Volume per atom, band gap and formation energy of crystals that contain magnesium

The table below gives the volume per atom, band gap and formation energy for 12 crystals that contain magnesium, all of them calculated with revPBE+D3 in SIESTA.

```
crystal      structure  volume per atom (Å³)  band gap (eV)  formation energy (eV/atom)
MgHg2Te2Se        P3m1                  32.3            0.0                     -0.3943
MgCd2Te2Se        P3m1                  32.0            0.7                     -0.5925
MgZn2Te2Se        P3m1                  28.5            0.8                     -0.5585
Mg3Cd4HgSe8         Pm                  27.3            1.2                     -0.8078
Mg6ZnCdS8         Cmmm                  18.1            1.2                     -1.4157
MgHgI4          P2_1/m                  40.3            1.9                     -1.0132
Mg6ZnCdO8         Cmmm                  10.2            1.9                     -2.3329
Mg2CdHgI8           Pm                  40.3            2.1                     -1.0755
Mg6Te2SeS3        P31m                  26.3            2.3                     -1.2829
MgCdI4          P2_1/m                  40.4            2.6                     -1.1381
MgZnSi2O6           R3                   9.0            4.0                     -2.3623
MgSiO3             R32                   8.9            4.8                     -2.6266
```

In this set, the formation energy is highest for MgHg2Te2Se and lowest for MgSiO3, at -0.3943 eV/atom and -2.6266 eV/atom respectively. Crystals with a higher formation energy tend to have a smaller band gap, although the trend is not strict. This does not hold for Mg2CdHgI8 and Mg6ZnCdS8. Although Mg2CdHgI8 has the higher formation energy (-1.0755 eV/atom against -1.4157 eV/atom), its band gap (2.1 eV) is larger than that of Mg6ZnCdS8 (1.2 eV). A further exception is found for MgCdI4 and Mg6ZnCdO8: MgCdI4 has the higher formation energy (-1.1381 eV/atom against -2.3329 eV/atom), yet its band gap of 2.6 eV is larger than the 1.9 eV of Mg6ZnCdO8. Along MgZn2Te2Se -0.5585 eV/atom, MgCd2Te2Se -0.5925 eV/atom, MgHg2Te2Se -0.3943 eV/atom, where one element descends its group, the formation energy follows no single direction. With formation energies of -2.3329 eV/atom and -2.3623 eV/atom, Mg6ZnCdO8 and MgZnSi2O6 are almost alike in this respect. Their band gaps, however, are distinctly different: 1.9 eV and 4.0 eV. The mean formation energy is -2.4406 eV/atom among the 3 crystals that contain oxygen and -0.9198 eV/atom among those that do not.